Listed here are 10 crystals that contain potassium with their minimum direct gaps. The values were calculated with PBE, using GPAW. The geometries were taken from an earlier relaxation with PBEsol. Unlike the other columns, the mean atomic mass comes from the formula rather than from the calculations.

```
crystal,minimum direct gap (eV),mean atomic mass (u)
K2Se3 (Cmc2_1),0.826,63
RbKY2Cd2As4 (Cm),0.829,83
KLaTaBiO6 (P4mm),1.610,66
K2SnSe3 (P-1),1.694,72
K2LuAgI6 (Fm-3m),2.279,112
KLaHfTiO6 (F-43m),2.458,50
KSn2BiO6 (P4/mmm),2.655,58
KYHf2O6 (P4/mmm),3.395,58
KLiTa2O6 (C2),4.413,50
K5Br2Cl3 (Immm),4.700,46
```

The mean atomic mass and the minimum direct gap broadly move in opposite directions: where the former is higher, the latter is usually smaller. Compared with K2Se3, K2LuAgI6 has the higher mean atomic mass (112 u against 63 u) and yet the larger minimum direct gap (2.279 eV against 0.826 eV). No crystal in the table exceeds the minimum direct gap of K5Br2Cl3, which is 4.700 eV, and none falls below that of K2Se3, which is 0.826 eV.